Table of density of states near the Fermi level and change in volume per atom for point defects in crystals that contain carbon

The table lists the density of states near the Fermi level and change in volume per atom of 13 point defects in crystals that contain carbon. All values were calculated with PBE in the unnamed plane-wave code.

| crystal | crystal structure | defect | DOS within 0.4 eV of the Fermi level (states/eV per atom) | change in volume (%) |
|---|---|---|---|---|
| Si6GeC5 | Cm | 5.56% Ga | 0.073 | 0.33 |
| Si5Ge3SnC3 | Cm | As-doped, cell of 24 atoms | 0.165 | -0.22 |
| Hf3CN2 | C2/c | O-doped, cell of 36 atoms | 0.240 | 0.17 |
| NbMo3C2N2 | P3m1 | P-doped, cell of 32 atoms | 0.315 | 2.72 |
| Ti3CN2 | P-3m1 | 12.5% B | 0.321 | 1.36 |
| HfNbCN | R3m | 14.3% Zr | 0.327 | 0.20 |
| Zr4CN3 | Pmmm | Se-doped, cell of 32 atoms | 0.331 | 3.76 |
| Ti3Al2W3C4 | P-3m1 | Nb-doped, cell of 48 atoms | 0.362 | 0.26 |
| NbMo2CN2 | P3m1 | F-doped, cell of 24 atoms | 0.430 | 1.64 |
| TaMoC2 | P-6m2 | N-doped, cell of 48 atoms | 0.482 | -0.22 |
| Hf2W2C3 | R-3m | P-doped, cell of 28 atoms | 0.483 | 3.17 |
| TiNbInC | P-6m2 | Cl-doped, cell of 32 atoms | 0.503 | 2.35 |
| LaNbInC | P6_3mc | 25% Al | 0.666 | -1.58 |

Knowing the change in volume per atom of a crystal in this table says little about its density of states near the Fermi level. The highest density of states near the Fermi level here is 0.666 states/eV per atom, for LaNbInC with 25% Al. The lowest is 0.073 states/eV per atom, for Si6GeC5 with 5.56% Ga. The mean density of states near the Fermi level is 0.448 states/eV per atom for the 5 crystals that contain niobium. It is 0.307 states/eV per atom for the remaining ones.